The values of surface energy, electron affinity, ionisation energy and minimum direct gap shown here for 7 films that contain silver come from r2SCAN+D3(BJ) calculations carried out in the unnamed plane-wave code.

\begin{tabular}{lrrrrrr}
\hline
crystal & crystal structure & film & surface energy (J/m²) & electron affinity (eV) & ionisation energy (eV) & minimum direct gap (eV) \\
\hline
BaAgBi(11-20) & P6\_3/mmc & 9.8 Å & 0.8 & 3.031 & 3.6 & 0.6 \\
SrAgBiSe3(010) & P2\_1/m & 6.3 Å & 0.8 & 3.810 & 4.9 & 1.2 \\
Ag2CO3(001) & P2\_1/m & 9.8 Å & 0.6 & 5.060 & 6.4 & 1.6 \\
Ag2HgGeSe4(100) & I-42m & 5.9 Å & 0.5 & 4.477 & 5.9 & 1.4 \\
Ag2SeO4(001) & Fddd & 15.7 Å & 0.5 & 5.387 & 6.4 & 1.1 \\
Ag2GeTeS2(010) & Imm2 & 17.8 Å & 0.4 & 4.640 & 5.2 & 0.5 \\
Ag2SnSeS2(100) & Cmc2\_1 & 12.2 Å & 0.3 & 4.390 & 5.6 & 1.2 \\
\hline
\end{tabular}

- Of all the entries, Ag2SeO4(001) comes out with the largest electron affinity (5.387 eV) and BaAgBi(11-20) with the smallest electron affinity (3.031 eV).
- The electron affinity and the ionisation energy go roughly together in this table, in that a larger electron affinity usually comes with a higher ionisation energy.
- This does not hold for Ag2GeTeS2(010) and Ag2HgGeSe4(100). The electron affinity of Ag2GeTeS2(010) is larger (4.640 eV against 4.477 eV), but its ionisation energy of 5.2 eV is lower than the 5.9 eV of Ag2HgGeSe4(100).